### Mean nearest-neighbour distance, Fermi velocity and density of crystals that contain aluminium

The table lists mean nearest-neighbour distance, Fermi velocity and density for 16 crystals that contain aluminium, calculated at the revTPSS level with VASP.

| crystal | structure | mean nearest-neighbour distance (Å) | mean Fermi velocity (×10⁵ m/s) | density (g/cm³) |
|---|---|---|---|---|
| Al2RhIr | P4/mmm | 2.5787 | 4.494 | 10.92 |
| TiAlWMo | F-43m | 2.7151 | 2.535 | 9.56 |
| AlGaRu2 | P4/mmm | 2.5829 | 4.510 | 9.33 |
| AlNiCu2 | P2/m | 2.4769 | 5.469 | 7.62 |
| AlGaNi2 | P4/mmm | 2.4781 | 6.985 | 7.58 |
| AlCu3 | I4/mmm | 2.5494 | 9.632 | 7.57 |
| Al2W | antifluorite | 2.6209 | 3.850 | 7.12 |
| AlMoN2 | P-3m1 | 2.0604 | 6.342 | 6.78 |
| AlMo | Cmmm | 2.6810 | 6.203 | 6.78 |
| AlCo | CsCl type | 2.4438 | 2.930 | 6.35 |
| NbAl2Ni | I-4m2 | 2.6717 | 2.905 | 5.89 |
| AlSb | R-3m | 3.1356 | 13.913 | 5.60 |
| MnAl | CsCl type | 2.5270 | 2.791 | 5.48 |
| TiAl | P4/mmm | 2.8028 | 3.823 | 3.92 |
| ScAl3 | Cu3Au type | 2.8821 | 7.580 | 3.09 |
| ScAl2 | P6/mmm | 2.7215 | 5.486 | 3.03 |

The Fermi velocity ranges from 2.535 ×10⁵ m/s for TiAlWMo to 13.913 ×10⁵ m/s for AlSb. Across the table, the Fermi velocity gives little indication of the mean nearest-neighbour distance.